**Calculated work function and density of states near the Fermi level for films that contain titanium**

Calculated with LDA in VASP, the work function and density of states near the Fermi level of 12 films that contain titanium are listed here. Structures come from an earlier relaxation with PBE.

```
crystal       crystal structure    film  work function (eV)  DOS within 0.2 eV of the Fermi level (states/eV per atom)
ZrTi2N3(001)               Immm  18.6 Å                 3.7                                                      0.441
TiC(110)              rock salt   9.2 Å                 4.1                                                      0.398
TiSi2(100)                 Fddd   4.8 Å                 4.1                                                      0.655
HfTiSiC(010)             Pmc2_1   9.6 Å                 4.2                                                      0.499
HfTiSi4(110)               F222   8.5 Å                 4.3                                                      0.631
TiVSi4(110)                F222   8.1 Å                 4.4                                                      0.686
TiSiGe(010)                Imm2   8.7 Å                 4.5                                                      0.455
TiH2(101)                I4/mmm   5.1 Å                 4.5                                                      0.738
Ti2ZnPt(110)               P4mm   4.6 Å                 4.6                                                      1.065
TiCo2Hg(110)            Heusler   4.3 Å                 4.7                                                      1.120
TiTaRe2(110)            Heusler   4.5 Å                 4.9                                                      1.196
TiPtSi2(010)             Pmc2_1  14.0 Å                 5.0                                                      0.632
```

The highest density of states near the Fermi level is that of TiTaRe2(110), at 1.196 states/eV per atom, and the lowest is that of TiC(110), at 0.398 states/eV per atom. As a rule, though not in every case, the crystals with a larger work function also have a higher density of states near the Fermi level. TiSiGe(010) and TiSi2(100) go against this tendency. The work function of TiSiGe(010) is 4.5 eV and that of TiSi2(100) is 4.1 eV, but the density of states near the Fermi level of TiSiGe(010), 0.455 states/eV per atom, is lower than that of TiSi2(100), 0.655 states/eV per atom.